Table of electron affinity, band gap and ionisation energy for films that contain arsenic

Below are calculated electron affinity, band gap and ionisation energy for 7 films that contain arsenic. The values come from PBEsol calculations run in GPAW 26.7.0.

```
crystal            crystal structure    film  electron affinity (eV)  band gap (eV)  ionisation energy (eV)
Ga2AsN(110)                     C2/m   3.4 Å                   4.111            0.4                   4.543
AlGaAg2As2I2(100)                 C2   9.2 Å                   4.289            0.6                   4.873
Ga3Sb2As(100)                  I-4m2   4.2 Å                   4.072            0.8                   4.837
Ga2BSb2As(100)                  Imm2   4.0 Å                   3.954            0.9                   4.834
Ga3SbAs2(100)                  I-4m2   4.1 Å                   3.934            1.0                   4.899
AlGaSbAs(11-20)                 P3m1   8.4 Å                   3.948            1.2                   5.106
Al2AsP(11-20)                   P3m1  15.7 Å                   3.933            1.5                   5.430
```

Where the electron affinity is larger, the band gap is usually smaller. AlGaAg2As2I2(100) and Ga2AsN(110) do not follow this: AlGaAg2As2I2(100) has the larger electron affinity (4.289 eV against 4.111 eV), but its band gap is larger (0.6 eV against 0.4 eV). Al2AsP(11-20) marks the upper end of the band gap range with 1.5 eV, and Ga2AsN(110) the lower end with 0.4 eV.